We calculated the maximum atomic spin moment, density of states near the Fermi level and degree of spin polarisation near the Fermi level for 14 crystals of space group P4mm using r2SCAN in VASP, and the results are gathered in the table. Structures were relaxed with PBE first, and the properties were then calculated on those fixed structures with a different method. The mean atomic mass is not a calculated result. It follows directly from the chemical formula.

| crystal | mean atomic mass (u) | max. spin moment of an atom (μB) | DOS within 0.2 eV of the Fermi level (states/eV per atom) | degree of spin polarisation (%) |
|---|---|---|---|---|
| CeTi2Ge2Sb | 84 | 1.035 | 1.08 | 59.15 |
| AlCoNiPt | 85 | 1.617 | 0.91 | 45.04 |
| MnNi2Pd | 70 | 3.934 | 0.82 | 65.37 |
| SmB5P | 34 | 5.409 | 0.72 | 66.96 |
| Mn2Fe3Ni4Pt | 71 | 3.784 | 0.66 | 55.76 |
| Fe2Co3Cu3 | 60 | 3.004 | 0.64 | 60.29 |
| Mn2Fe3CoNi4 | 57 | 3.548 | 0.61 | 46.31 |
| MnFe3Pd2Pt2 | 103 | 4.006 | 0.59 | 54.96 |
| Co2Cu4PdPt | 84 | 2.030 | 0.59 | 45.15 |
| Sc2V2SiGe | 49 | 0.255 | 0.56 | 27.61 |
| Co3Au5 | 145 | 2.143 | 0.53 | 44.66 |
| TiGaCoNi | 59 | 1.297 | 0.42 | 26.81 |
| Cd3CoAgPt3 | 136 | 1.988 | 0.39 | 10.70 |
| Al3CoPtRu | 73 | 0.711 | 0.29 | 4.22 |

The maximum atomic spin moment spans a range from 0.255 μB for Sc2V2SiGe up to 5.409 μB for SmB5P, which mark the smallest and largest values in the set. There is a general tendency for a larger maximum atomic spin moment to go with a higher degree of spin polarisation near the Fermi level. Do not expect it to hold for every pair. A case that breaks the pattern is Co3Au5. Its maximum atomic spin moment of 2.143 μB is larger than the 1.035 μB of CeTi2Ge2Sb, and yet its degree of spin polarisation near the Fermi level, at 44.66 %, is lower than the 59.15 % of CeTi2Ge2Sb. The 4 crystals that contain manganese have a mean maximum atomic spin moment of 3.818 μB. The others average 1.949 μB.